### Table of density, minimum direct gap and mean nearest-neighbour distance, crystals of four elements

Below are 10 crystals of four elements. For each, density, minimum direct gap and mean nearest-neighbour distance were calculated with PBE+D3(BJ), using CP2K 2026.2.

| crystal | structure | density (g/cm³) | minimum direct gap (eV) | mean nearest-neighbour distance (Å) |
|---|---|---|---|---|
| CsPH2O4 | P2_1 | 3.191 | 5.3 | 1.468 |
| K2BiSbF12 | Cmmm | 3.688 | 2.8 | 2.077 |
| Cd2SeSO8 | Amm2 | 4.592 | 2.2 | 1.707 |
| CaSn2PbO6 | Pmm2 | 6.926 | 1.8 | 2.129 |
| LaCuSeO | P4/nmm | 6.915 | 1.7 | 2.446 |
| MgAg2GeS4 | I-4 | 4.114 | 1.2 | 2.343 |
| Cs2InAgCl6 | Fm-3m | 3.985 | 0.9 | 2.808 |
| CdAg2SiSe4 | I-4 | 5.465 | 0.7 | 2.432 |
| Ag2HgGeS4 | I-4 | 5.549 | 0.5 | 2.362 |
| Al2Ga2InSb5 | Imm2 | 5.017 | 0.3 | 2.687 |

- Cs2InAgCl6 has the largest mean nearest-neighbour distance in the table, 2.808 Å. The smallest mean nearest-neighbour distance belongs to CsPH2O4, with 1.468 Å.
- Crystals with a larger mean nearest-neighbour distance mostly have a smaller minimum direct gap.
- Compare LaCuSeO and Ag2HgGeS4. For LaCuSeO, the mean nearest-neighbour distance is 2.446 Å, for Ag2HgGeS4 it is 2.362 Å. So the mean nearest-neighbour distance of LaCuSeO is larger. But the minimum direct gap of LaCuSeO, 1.7 eV, is larger than that of Ag2HgGeS4, 0.5 eV.